The table lists maximum gap near the Fermi level and outward shift of the neighbours for 11 point defects in crystals that contain yttrium. All values were calculated with PBEsol in VASP.

| crystal | crystal structure | defect | max. gap near the Fermi level (eV) | mean outward shift of neighbours (Å) |
|---|---|---|---|---|
| YSc4N5 | R-3m | N vacancy (site 2 of 3), cell of 29 atoms | 0.43 | 0.113 |
| YSc2In2N5 | Cm | N vacancy (next to 1 In, 3 Sc and 2 Y), cell of 29 atoms | 0.43 | 0.058 |
| Y3InN4 | Pmmm | Y-on-In antisite, cell of 32 atoms | 0.64 | −0.016 |
| Y2ScInN4 | R3m | Sc-on-Y antisite (site 2 of 2), cell of 32 atoms | 0.76 | −0.062 |
| Y3Al2InN6 | P31m | Al vacancy, cell of 35 atoms | 0.77 | 0.381 |
| YTaSi2O8 | I-4m2 | Si vacancy (site 2 of 2), cell of 35 atoms | 2.01 | −0.257 |
| Y2TaNbO8 | C2 | O vacancy (site 1 of 4), cell of 23 atoms | 2.46 | 0.000 |
| LaYO3 | P2/m | La vacancy, cell of 29 atoms | 3.33 | 0.357 |
| YScO3 | C2/m | Y vacancy, cell of 29 atoms | 3.38 | 0.159 |
| La2LuYO6 | P3m1 | Lu-on-La antisite (site 1 of 2), cell of 30 atoms | 3.70 | −0.151 |
| NaLiY2O4 | P2_1 | Li-on-Na antisite, cell of 32 atoms | 4.27 | −0.093 |

Sorting by outward shift of the neighbours does not bring out any clear order in maximum gap near the Fermi level. Of all entries, the Al vacancy in Y3Al2InN6 shows the largest outward shift of the neighbours (0.381 Å) and the Si vacancy in YTaSi2O8 the smallest (−0.257 Å).